**Crystals of three elements: elastic constant C11, Poisson's ratio and mean nearest-neighbour distance**

For 8 crystals of three elements I calculated the elastic constant C11, Poisson's ratio and mean nearest-neighbour distance with r2SCAN+rVV10, using the unnamed code, and collected the results below.

| crystal | structure | C11 (GPa) | Poisson's ratio | mean nearest-neighbour distance (Å) |
|---|---|---|---|---|
| TaCu3S4 | P-43m | 103.99 | 0.24 | 2.322 |
| NbSnS4 | P-3m1 | 151.04 | 0.23 | 2.521 |
| InCuSe2 | I-42d | 82.33 | 0.34 | 2.458 |
| TaCu3Te4 | P-43m | 69.98 | 0.23 | 2.596 |
| FeH2O2 | P-3m1 | 136.89 | 0.27 | 1.197 |
| SrSb2O6 | P-31m | 245.67 | 0.29 | 2.053 |
| CdCoSe2 | P-4m2 | 64.06 | 0.29 | 2.603 |
| CrCu2S4 | P-42m | 119.16 | 0.26 | 2.160 |

SrSb2O6 has the highest elastic constant C11 in the table at 245.67 GPa, and CdCoSe2 the lowest at 64.06 GPa. On the whole, mean nearest-neighbour distance goes down as elastic constant C11 goes up: where the elastic constant C11 is higher, the mean nearest-neighbour distance tends to be smaller. This does not hold for NbSnS4 and TaCu3S4, though: the elastic constant C11 of NbSnS4 is higher (151.04 GPa compared with 103.99 GPa), yet its mean nearest-neighbour distance is larger than that of TaCu3S4 (2.521 Å compared with 2.322 Å). Averaged over the 4 crystals that contain copper, the elastic constant C11 is 93.86 GPa. For the rest it is 149.41 GPa.